### Crystals of space group Cm compared by maximum zone-centre phonon frequency without LO shift and longitudinal speed of sound

All values in the table are calculated. They cover the maximum zone-centre phonon frequency without LO shift and longitudinal speed of sound of 18 crystals of space group Cm and come from SevenNet-0 runs in SevenNet.

| crystal | max. phonon at Γ, no LO shift (cm⁻¹) | longitudinal speed of sound (km/s) |
|---|---|---|
| Zn5Te3Se2 | 188.29 | 3.62 |
| MgSn4Se2S3 | 228.11 | 3.72 |
| In6Sb2AsP3 | 286.50 | 3.46 |
| AlIn2As3 | 309.64 | 4.00 |
| TaWMoSi6 | 343.63 | 5.87 |
| AlGa4P5 | 377.79 | 5.50 |
| Si3Sn6Pb | 395.97 | 3.49 |
| Ga4P3F3 | 433.28 | 4.19 |
| Al3GaS6 | 433.90 | 6.29 |
| Zn3CdO4 | 509.35 | 5.35 |
| Al3Ga2P4N | 521.72 | 6.51 |
| Mg5CuO6 | 546.15 | 7.20 |
| Mg3Zn3Cd2O8 | 573.22 | 5.65 |
| Sc2Al3InCd3O12 | 643.43 | 6.20 |
| Zn2Al3InO8 | 674.07 | 7.11 |
| WSiC2 | 743.08 | 6.16 |
| Zn2Al3GaO8 | 786.83 | 7.32 |
| Si5C7 | 1016.30 | 9.77 |

- Crystals with a higher maximum zone-centre phonon frequency without LO shift tend to have a higher longitudinal speed of sound as well.
- Not every pair fits. Mg3Zn3Cd2O8 has a maximum zone-centre phonon frequency without LO shift of 573.22 cm⁻¹ and Al3GaS6 one of 433.90 cm⁻¹, yet the longitudinal speed of sound of Mg3Zn3Cd2O8 (5.65 km/s) is lower than that of Al3GaS6 (6.29 km/s).
- At the top end, Si5C7 reaches a longitudinal speed of sound of 9.77 km/s, and at the bottom end In6Sb2AsP3 has 3.46 km/s.

Bear in mind that some of these crystals exist only on paper, and calculations of this kind do not tell us which can be made.